In this section we compare 16 crystals of space group C2. With PBEsol in Quantum ESPRESSO, we calculate their band gaps, which the table lists. Before these calculations, we relax the crystal structures with PBE. The column for mean atomic mass needs no calculation, since the formula alone determines it. These calculations cannot tell whether every crystal here can actually be made. Some exist only on paper.

| crystal | band gap (eV) | mean atomic mass (u) |
|---|---|---|
| Ta2WSi4Ge2 | 0.000 | 89.26 |
| Ta2NbSi4Ge2 | 0.000 | 79.16 |
| ZrTa2Si4Ge2 | 0.000 | 78.97 |
| ZnCu4HgSi2Se8 | 0.151 | 75.51 |
| TaNbN2 | 0.000 | 75.47 |
| Ta3Nb3C4N2 | 0.000 | 74.80 |
| K6TaNbSe16 | 0.452 | 73.83 |
| ZrHfTi2Cr2N6 | 0.000 | 46.12 |
| Ca2WMoO8 | 3.227 | 40.66 |
| Na4IrRuO6 | 0.195 | 40.10 |
| Li2HfMoO6 | 2.633 | 38.43 |
| Li2TaNbO6 | 3.801 | 38.37 |
| Li4IrRuO6 | 0.000 | 34.75 |
| MgHfSi2O7 | 4.754 | 33.72 |
| K6TaNbO16 | 2.877 | 31.85 |
| Na4ZrCO6 | 3.426 | 24.27 |

With a mean atomic mass of 40.66 u for Ca2WMoO8 and 40.10 u for Na4IrRuO6, the two crystals are almost equal in this respect, yet the band gap is 3.227 eV for Ca2WMoO8 and 0.195 eV for Na4IrRuO6. The mean atomic mass and the band gap mostly move in opposite directions: a higher mean atomic mass usually comes with a smaller band gap.

Compared with Li4IrRuO6, K6TaNbSe16 goes against the trend. It has a higher mean atomic mass, 73.83 u instead of 34.75 u, and still its band gap of 0.452 eV is larger than the 0.000 eV of Li4IrRuO6. Averaged over the 8 crystals that contain oxygen, the band gap is 2.614 eV. For the remaining crystals, the mean is 0.075 eV.